### Computed maximum atomic spin moment and density of states near the Fermi level for crystals of space group P-6m2

Calculations with PBEsol, carried out in FLEUR, provide the maximum atomic spin moment and density of states near the Fermi level of the 13 crystals of space group P-6m2 listed below. The mean atomic mass is not a calculated result. It follows directly from the chemical formula.

| crystal | max. spin moment of an atom (μB) | mean atomic mass (u) | DOS within 0.2 eV of the Fermi level (states/eV per atom) |
|---|---|---|---|
| ZnCoO2 | 2.509 | 39.1 | 0.497 |
| GaCuO2 | 0.000 | 41.3 | 0.609 |
| Fe3N | 2.044 | 45.4 | 1.220 |
| Ni3Cu | 0.669 | 59.9 | 1.515 |
| Co2NiCu | 1.676 | 60.0 | 0.890 |
| Ni3Pd | 0.738 | 70.6 | 2.016 |
| LaNi4Cu | 0.129 | 72.9 | 0.987 |
| Co6WMo | 0.330 | 79.2 | 0.769 |
| Mn2CoIrGe2 | 2.682 | 84.4 | 0.714 |
| Mn2CoAuGe2 | 2.990 | 85.2 | 0.808 |
| Fe2CoPt | 2.703 | 91.4 | 1.081 |
| Mn2BiAs | 2.921 | 98.4 | 0.550 |
| FeNiIr2 | 1.703 | 124.7 | 1.063 |

From these data, no systematic connection between density of states near the Fermi level and maximum atomic spin moment can be identified. Separating the 5 crystals that contain nickel from the rest gives mean densities of states near the Fermi level of 1.294 states/eV per atom and 0.781 states/eV per atom, respectively.